Below are 9 tin-doped crystals that contain aluminium. For each one the density of states near the Fermi level, substitution energy and distance to the site's neighbours were calculated with PBEsol, using VASP 6.6.1.

| crystal | crystal structure | defect | DOS within 0.4 eV of the Fermi level (states/eV per atom) | substitution energy (eV) | mean distance to neighbours (Å) |
|---|---|---|---|---|---|
| La3Al11 | Immm | Sn-doped, cell of 28 atoms | 0.4 | -0.011 | 3.136 |
| Al4CuRu | R-3m | Sn-doped, cell of 24 atoms | 0.4 | 0.415 | 2.805 |
| Al2Pt | antifluorite | Sn-doped, cell of 24 atoms | 0.4 | 0.712 | 2.632 |
| Al4Ag | P-6m2 | Sn-doped, cell of 40 atoms | 0.4 | 0.626 | 2.930 |
| Cr2AlC | P6_3/mmc | Sn-doped, cell of 32 atoms | 0.9 | 1.021 | 2.760 |
| AlNi | R-3m | Sn-doped, cell of 32 atoms | 0.5 | 1.183 | 2.671 |
| Ti3AlCo4 | Im-3m | Sn-doped, cell of 32 atoms | 0.9 | 1.143 | 2.595 |
| AlMoB | Cmcm | Sn-doped, cell of 30 atoms | 0.3 | 1.758 | 2.474 |
| YAl3 | P6_3/mmc | Sn-doped, cell of 24 atoms | 0.3 | 0.002 | 3.046 |

Sort the crystals by substitution energy. The distance to the site's neighbours then mostly falls. So a higher substitution energy tends to mean a smaller distance to the site's neighbours. Not every pair follows the trend. Take Sn-doped Al4Ag and Sn-doped Al4CuRu, with a substitution energy of 0.626 eV and 0.415 eV. The distance to the site's neighbours values are 2.930 Å and 2.805 Å. So the distance to the site's neighbours of Sn-doped Al4Ag is larger, against the trend. Sn-doped La3Al11 has the largest distance to the site's neighbours in the table, 3.136 Å. The smallest distance to the site's neighbours belongs to Sn-doped AlMoB, with 2.474 Å.

Each defect is neutral. Its energy assumes that atoms are exchanged with the pure elements.